Density and volume per atom of crystals of space group P-4m2

Below you will find 9 crystals of space group P-4m2, together with their density and volume per atom. These numbers were calculated using VASP and r2SCAN. Bear in mind that the mean atomic mass needs no calculation of this kind, since it comes straight from the formula.

```
crystal,density (g/cm³),volume per atom (Å³),mean atomic mass (u)
MgCu2Te2,5.66,23.861,81.3
GePb4C3,8.92,21.819,117.2
SnPb3,7.63,40.303,185.1
CdSnSb2,5.64,34.960,118.7
AlIrMo6,10.78,15.304,99.4
In3AgAs2Te2,5.71,31.185,107.2
Sc3AgAs2Te2,4.66,28.826,81.0
HfSnC2,8.29,16.086,80.3
MoSiC2,5.23,11.752,37.0
```

Of the crystals in the table, SnPb3 has the largest volume per atom, at 40.303 Å³, and MoSiC2 has the smallest, at 11.752 Å³. In most cases, a crystal whose mean atomic mass is higher also has a larger volume per atom. Not every pair follows this. The volume per atom of GePb4C3 (21.819 Å³) is smaller than that of Sc3AgAs2Te2 (28.826 Å³), even though GePb4C3 has a higher mean atomic mass, 117.2 u against 81.0 u. Sc3AgAs2Te2 and HfSnC2 have nearly the same mean atomic mass (81.0 u and 80.3 u), but their volume per atom differs clearly: 28.826 Å³ against 16.086 Å³. Averaged over the 3 crystals that contain carbon, the volume per atom is 16.552 Å³, compared with 29.073 Å³ for the remaining crystals.